Calculations with LDA in SIESTA 5.4.2 gave the density of states near the Fermi level, Fermi velocity, mean nearest-neighbour distance and density of 9 crystals that contain ruthenium, which are listed in the table.

```
crystal,DOS within 0.2 eV of the Fermi level (states/eV per atom),mean Fermi velocity (×10⁵ m/s),mean nearest-neighbour distance (Å),density (g/cm³)
MgRuP2 (R3m),0.815,3.6,2.2990,3.9
GaRu (CsCl type),0.885,4.8,2.5768,10.8
RhRu2 (CdI2 type),0.986,5.5,2.6190,12.8
RhRu (P4/nmm),1.020,5.6,2.6426,12.8
RhRu (R-3m),0.976,6.4,2.6517,12.8
HfRu (CsCl type),0.231,6.9,2.7528,14.5
NiPdPtRu (Pmmm),1.452,3.1,2.6409,14.6
Ru3W (Pmmm),0.931,4.3,2.6617,14.7
TaCoIrRu (Pmmm),0.860,4.0,2.6468,16.6
```

In this set, the mean nearest-neighbour distance did not follow the density of states near the Fermi level in any clear way. Across the table, the density of states near the Fermi level ranged from 0.231 states/eV per atom for HfRu to 1.452 states/eV per atom for NiPdPtRu.